Each row of the table is one of 18 crystals that contain oxygen, and the columns give the effective electron mass and minimum direct gap. These values were obtained by calculation with PBEsol+U in Quantum ESPRESSO 7.5. Before these calculations, the crystal structures had been relaxed with a different method, PBEsol.

\begin{tabular}{lrr}
\hline
crystal & electron mass (mₑ) & minimum direct gap (eV) \\
\hline
TiSiO4 (F-43m) & 3.9 & 4.549 \\
Rb2CuAuO4 (Amm2) & 1.5 & 1.205 \\
K2CuAuO4 (Amm2) & 1.4 & 1.086 \\
Na3Co3GeO8 (P2/m) & 1.0 & 2.488 \\
BaHf2PbO6 (Pmm2) & 0.9 & 3.700 \\
BaTiO3 (Amm2) & 0.8 & 2.865 \\
BaSrTi2O6 (R3m) & 0.8 & 2.377 \\
BaZr2PbO6 (Pmm2) & 0.7 & 3.554 \\
Sr3ZrTi2O9 (P-3m1) & 0.6 & 2.650 \\
KLaTi2O6 (Fm-3m) & 0.6 & 1.968 \\
CuPb2BrO2 (R-3m) & 0.6 & 2.116 \\
SnSiO4 (F-43m) & 0.5 & 2.969 \\
Ba2TiPbO6 (P4mm) & 0.4 & 1.454 \\
MgTiO3 (R3m) & 0.4 & 3.198 \\
Mg4SiGeO8 (F-43m) & 0.4 & 3.930 \\
Mg4SiSnO8 (F-43m) & 0.3 & 3.171 \\
Mg4SiPbO8 (F-43m) & 0.2 & 1.772 \\
ZnO (wurtzite) & 0.2 & 1.222 \\
\hline
\end{tabular}

Scanning the minimum direct gap column, you will find the largest value for TiSiO4, at 4.549 eV, and the smallest for K2CuAuO4, at 1.086 eV. For effective electron mass and minimum direct gap, this table shows no clear relation. Splitting the table helps here. Crystals that contain copper, 3 in all, average 1.469 eV in minimum direct gap, and the rest average 2.791 eV.